### Calculated formation energy and effective hole mass of crystals of three elements

We calculated the formation energy and effective hole mass for 9 crystals of three elements with PBE in CP2K. The results are given in the table.

```
crystal             formation energy (eV/atom)  hole mass (mₑ)
LaNO4 (I4_1/amd)                        -1.322            3.99
CaTa2O6 (P4_2/mnm)                      -3.008            2.47
Hf3SnO8 (C2/m)                          -3.031            1.89
LuTaO4 (C2/c)                           -3.275            1.87
Al4InN5 (R3m)                           -1.027            0.70
InHO (Fddd)                             -0.652            0.64
Sc5InN6 (P2/m)                          -1.585            0.44
AlCuSe2 (I-42d)                         -0.653            0.34
AlIn5P6 (P3m1)                          -0.297            0.15
```

As a rule, though not without exceptions, the crystals with the larger effective hole mass were those with the lower formation energy. Comparing LaNO4 with LuTaO4 gave a counterexample. The effective hole mass of LaNO4, 3.99 mₑ, was larger than that of LuTaO4, 1.87 mₑ, whereas its formation energy, -1.322 eV/atom, was higher than the -3.275 eV/atom found for LuTaO4. In this set, the effective hole mass ranged from 0.15 mₑ for AlIn5P6 to 3.99 mₑ for LaNO4. The 5 crystals that contain oxygen had a mean effective hole mass of 2.17 mₑ, against 0.41 mₑ for the rest.